I ran r2SCAN calculations in VASP for 11 films that contain lead, and the table collects their band gap, mean nearest-neighbour distance, ionisation energy and electron affinity.

| crystal | crystal structure | film | band gap (eV) | mean nearest-neighbour distance (Å) | ionisation energy (eV) | electron affinity (eV) |
|---|---|---|---|---|---|---|
| Li2GePbS4(100) | I-42m | 6.5 Å | 2.3 | 2.36 | 6.57 | 4.288 |
| Pb6Te5Se(10-10) | P-3m1 | 11.7 Å | 0.7 | 3.05 | 4.77 | 4.049 |
| SnPbTeSe(100) | P4/nmm | 6.6 Å | 0.4 | 2.81 | 4.36 | 3.957 |
| Pb5SeS4(100) | C2/m | 6.2 Å | 0.9 | 2.73 | 4.81 | 3.891 |
| Pb3TeSe2(010) | C2/c | 13.2 Å | 1.0 | 2.93 | 4.87 | 3.860 |
| Sn4PbTe4Se(100) | I4/mmm | 4.4 Å | 1.2 | 2.93 | 4.84 | 3.612 |
| SnPbTe2(110) | P4/mmm | 12.7 Å | 0.8 | 3.00 | 4.32 | 3.479 |
| MgPbSeS(11-20) | P-6m2 | 7.9 Å | 2.0 | 2.64 | 5.41 | 3.413 |
| SnPb4Te3S2(11-20) | R-3m | 4.4 Å | 1.5 | 2.85 | 4.91 | 3.384 |
| SnPb4Se3S2(11-20) | R-3m | 8.5 Å | 1.2 | 2.76 | 4.50 | 3.335 |
| PbSe(001) | rock salt | 12.4 Å | 1.4 | 2.86 | 4.63 | 3.256 |

The largest band gap in the table belongs to Li2GePbS4(100) (2.3 eV), the smallest to SnPbTeSe(100) (0.4 eV). Where the band gap is larger, the ionisation energy is usually higher too. One exception is PbSe(001): its band gap is larger than that of Pb3TeSe2(010) (1.4 eV against 1.0 eV), yet its ionisation energy is lower (4.63 eV against 4.87 eV). Mean band gap: 1.6 eV for the 5 crystals that contain sulfur, 0.9 eV for all others.